# Bulk modulus, formation energy and mean nearest-neighbour distance of crystals that contain silicon

The bulk modulus, formation energy and mean nearest-neighbour distance shown for the following 10 crystals that contain silicon were obtained by calculation, with PET-OMat-S as the method and UPET as the code.

| crystal | structure | bulk modulus (GPa) | formation energy (eV/atom) | mean nearest-neighbour distance (Å) |
|---|---|---|---|---|
| CoNiRu6Si4 | Pm | 233 | -0.386 | 2.421 |
| Zr3HfSi4Ge4 | C222 | 118 | -0.521 | 2.699 |
| Si3P2N2 | P2_1/m | 99 | -0.384 | 1.893 |
| La2Pt2SiGe | Pmm2 | 99 | -1.127 | 2.709 |
| Si4Ge5Sn | I-4m2 | 65 | 0.056 | 2.458 |
| NbSiAs | P4/nmm | 153 | -0.592 | 2.625 |
| Ni4Pd3SiGe4 | I4mm | 143 | -0.302 | 2.434 |
| Ni3PdSiGe | P3m1 | 170 | -0.397 | 2.401 |
| Ti3VSi3Ge | Pm | 144 | -0.612 | 2.489 |
| ZrHf2PdSi4 | Pm | 123 | -0.636 | 2.548 |

In most cases, a crystal whose mean nearest-neighbour distance is larger has a lower formation energy. The trend does not hold for Si4Ge5Sn and Ni3PdSiGe. Although Si4Ge5Sn has a larger mean nearest-neighbour distance (2.458 Å versus 2.401 Å), its formation energy is higher, at 0.056 eV/atom compared with -0.397 eV/atom. At 2.709 Å, the mean nearest-neighbour distance of La2Pt2SiGe is the largest in the set. At the other end is Si3P2N2, with 1.893 Å. A similar mean nearest-neighbour distance does not mean a similar formation energy. For Si4Ge5Sn and Ti3VSi3Ge, the mean nearest-neighbour distance is 2.458 Å and 2.489 Å, while the formation energy is 0.056 eV/atom and -0.612 eV/atom.